We calculated the band gaps of 6 crystals of space group Pnma that contain carbon with LDA, using VASP, and collect the results here. Structure relaxation had been done separately, with r2SCAN+D3(BJ). Only the mean atomic mass is not a calculated result. It is obtained from the chemical formula.

```
crystal   mean atomic mass (u)  band gap (eV)
Te2C                      89.1          0.679
Se2C                      56.7          1.932
SeC2S2N2                  27.9          1.946
CS2                       25.4          2.717
CO2                       14.7          6.392
H9C14I                    12.7          2.485
```

In general, crystals with a larger band gap have a lower mean atomic mass, although the relation is only approximate. One exception is CS2, with a band gap of 2.717 eV and a mean atomic mass of 25.4 u, compared with H9C14I, with a band gap of 2.485 eV and a mean atomic mass of 12.7 u. Its band gap is larger, but its mean atomic mass is higher.